Formation energy, density and mean nearest-neighbour distance for a set of crystals of four elements

We ran PBEsol calculations in VASP for 11 crystals of four elements and report their formation energy, density and mean nearest-neighbour distance in the following table. Unlike the other columns, the mean atomic mass is simply worked out from the formula.

| crystal | structure | mean atomic mass (u) | formation energy (eV/atom) | density (g/cm³) | mean nearest-neighbour distance (Å) |
|---|---|---|---|---|---|
| MgV2ZnF10 | C2 | 27.3 | -2.83 | 3.7 | 1.92 |
| La2YScO6 | P2_1/c | 50.8 | -3.60 | 6.0 | 2.17 |
| Ga3BAs3N | Cm | 57.3 | -0.08 | 5.4 | 2.03 |
| ZrHfW2O8 | P2/m | 63.8 | -2.58 | 8.9 | 2.00 |
| Al2Ni2CuIr | P-4m2 | 71.2 | -0.10 | 7.9 | 2.43 |
| AlIn7Sb2N6 | Pm | 72.4 | 0.03 | 6.3 | 2.17 |
| GaIn3As2N2 | P-4m2 | 74.0 | 0.05 | 6.2 | 2.27 |
| SrHf2PbO6 | I-42m | 74.8 | -3.08 | 9.2 | 2.18 |
| HfNbPb2O6 | P4mm | 78.2 | -2.34 | 9.5 | 2.14 |
| GeSn4Te3S2 | I4mm | 99.4 | -0.27 | 6.0 | 2.85 |
| Zr2V3W4Mo | Cmm2 | 116.7 | 0.04 | 12.3 | 2.61 |

In most cases, the crystal with the higher mean atomic mass also has the higher density. An example that does not fit is GeSn4Te3S2, whose mean atomic mass (99.4 u) is higher than that of ZrHfW2O8 (63.8 u), although its density (6.0 g/cm³) is lower than that of ZrHfW2O8 (8.9 g/cm³). The lower density of GeSn4Te3S2 comes from the room its atoms take up. The volume per atom is 27.428 Å³ for GeSn4Te3S2 and 11.912 Å³ for ZrHfW2O8, and this outweighs the heavier atoms of GeSn4Te3S2, because density is mean atomic mass divided by volume per atom. Zr2V3W4Mo has the highest density in the table, 12.3 g/cm³, and MgV2ZnF10 the lowest, 3.7 g/cm³. The 3 crystals that contain hafnium have a mean density of 9.2 g/cm³, the others one of 6.7 g/cm³.